The density and mean nearest-neighbour distance given here for 8 crystals that contain selenium are calculated values, obtained with PBE+D3(BJ) in VASP. Unlike the other columns, the mean atomic mass is derived directly from the formula rather than calculated.

<table>
<tr><th>crystal</th><th>structure</th><th>density (g/cm³)</th><th>mean nearest-neighbour distance (Å)</th><th>mean atomic mass (u)</th></tr>
<tr><td>Ga2In2TeSeS2</td><td>P3m1</td><td>4.99</td><td>2.57</td><td>80</td></tr>
<tr><td>Sn2SeS3</td><td>P-6m2</td><td>5.13</td><td>2.67</td><td>69</td></tr>
<tr><td>ZrHfSeS5</td><td>Pm</td><td>5.13</td><td>2.38</td><td>64</td></tr>
<tr><td>LiGaSb2Se5</td><td>P3m1</td><td>5.79</td><td>2.69</td><td>79</td></tr>
<tr><td>Sn2TeSe2S</td><td>P-3m1</td><td>5.96</td><td>2.78</td><td>93</td></tr>
<tr><td>Hf2Sn2Se5S3</td><td>Pm</td><td>6.20</td><td>2.60</td><td>90</td></tr>
<tr><td>Sb4Te4SeS</td><td>Pm</td><td>6.32</td><td>2.90</td><td>111</td></tr>
<tr><td>Pt3Te2Se4</td><td>C2/m</td><td>9.96</td><td>2.57</td><td>128</td></tr>
</table>

The density ranges from 4.99 g/cm³ for Ga2In2TeSeS2 to 9.96 g/cm³ for Pt3Te2Se4. As a rule, crystals whose density is higher also have a higher mean atomic mass. An exception is formed by Sn2SeS3 and Ga2In2TeSeS2: Sn2SeS3 has the higher density (5.13 g/cm³ against 4.99 g/cm³), yet its mean atomic mass is lower (69 u against 80 u). Density is defined here as mean atomic mass over volume per atom. A factor of 1.6605 converts the ratio from u per Å³ to g/cm³.